### Volume per atom and density of crystals of space group I4/mmm

GPAW calculations at the PBE level were carried out for 10 crystals of space group I4/mmm, and the resulting volume per atom and density are tabulated below. The mean atomic mass is not a result of the calculations but follows directly from the formula.

```
crystal,volume per atom (Å³),density (g/cm³),mean atomic mass (u)
BaZn2As2,23.6,5.880,84
BaMo2As2,22.5,7.067,96
Ge2SnS3,21.8,4.567,60
CaCu2Ge2,17.9,5.794,62
LuCu2Si2,15.5,7.699,72
ZrFe2Si2,13.9,6.199,52
MgC2,12.5,2.145,16
Zr2WC3,12.0,9.290,67
ZrHfTi2N4,10.9,8.025,53
MnBe12,8.2,2.538,13
```

The volume per atom is mostly larger where the mean atomic mass is higher. Against this trend, the volume per atom of LuCu2Si2 (15.5 Å³) is smaller than that of Ge2SnS3 (21.8 Å³), even though the mean atomic mass of LuCu2Si2 (72 u) is higher than that of Ge2SnS3 (60 u). Among the crystals listed, BaZn2As2 has the largest volume per atom, at 23.6 Å³, and MnBe12 the smallest, at 8.2 Å³. When the 3 crystals that contain zirconium are taken separately, their mean volume per atom is 12.3 Å³, against 17.4 Å³ for all others.